### Crystals that contain tin: densities of states near the Fermi level

For 10 crystals that contain tin, the table gives the densities of states near the Fermi level. These are calculated values, obtained with SCAN in VASP. Before these calculations, the structures were relaxed with a different method, r2SCAN+rVV10. Unlike the other columns, the mean atomic mass needs no calculation of this kind, since the formula alone fixes it.

```
crystal	structure	DOS within 0.2 eV of the Fermi level (states/eV per atom)	mean atomic mass (u)
SiSnC2	R3m	0.06	43
TiSnS4	P2/m	0.09	49
Sn2C3	R3m	0.15	55
GeSnBr2O2	P4mm	0.50	64
SnPbBr2O2	P4mm	0.47	86
WSnSe2S2	P3m1	0.24	87
MoSnSe4	P2/m	0.51	88
TaSn2Se4S2	P3m1	0.27	89
HfSnTe2Se2	P3m1	0.17	118
MoSnTe4	P2/m	0.61	121
```

Crystals with a higher mean atomic mass mostly have a higher density of states near the Fermi level as well. One exception: HfSnTe2Se2 has a higher mean atomic mass than GeSnBr2O2 (118 u against 64 u), while its density of states near the Fermi level is lower (0.17 states/eV per atom against 0.50 states/eV per atom). The density of states near the Fermi level ranges from 0.06 states/eV per atom for SiSnC2 up to 0.61 states/eV per atom for MoSnTe4.